Calculated elastic constant C12, mean nearest-neighbour distance and Young's modulus in crystals that contain mercury

Calculated elastic constant C12, mean nearest-neighbour distance and Young's modulus are given here for 11 crystals that contain mercury. The method is SevenNet-l3i5, and the program is SevenNet.

```
crystal                    C12 (GPa)  mean nearest-neighbour distance (Å)  Young's modulus (GPa)
SrHg (CsCl type)                19.1                                3.484                     39
GdCdHgPt (F-43m)                71.1                                3.066                     28
Hg5Te4S (R3m)                   26.7                                2.794                     32
MgHg2Te2Se (I-4m2)              21.0                                2.785                     34
ZnHg4Te4Se (I-4)                27.8                                2.713                     36
Zn2CdHg3Se6 (P3m1)              38.1                                2.602                     39
CsHgF3 (cubic perovskite)       34.7                                2.527                     42
ZnHgSeS (R3m)                   35.4                                2.453                     43
Zn5Hg2SeS6 (R3m)                44.1                                2.402                     55
Al2Hg3S6 (R3)                   25.8                                2.357                     39
Ba2CdHgO4 (P4/mmm)              35.9                                2.265                     41
```

Of the crystals in the table, SrHg has the largest mean nearest-neighbour distance, at 3.484 Å. The smallest mean nearest-neighbour distance belongs to Ba2CdHgO4, at 2.265 Å. The Young's modulus and the mean nearest-neighbour distance tend to move in opposite directions in this table. One exception is SrHg. Its Young's modulus of 39 GPa exceeds the 34 GPa of MgHg2Te2Se. Its mean nearest-neighbour distance, 3.484 Å, is nevertheless larger than the 2.785 Å of MgHg2Te2Se. CsHgF3 and Al2Hg3S6 likewise run against the tendency. The Young's modulus of CsHgF3, 42 GPa, is higher than that of Al2Hg3S6, 39 GPa. The mean nearest-neighbour distance of CsHgF3, 2.527 Å, is still larger than that of Al2Hg3S6, 2.357 Å.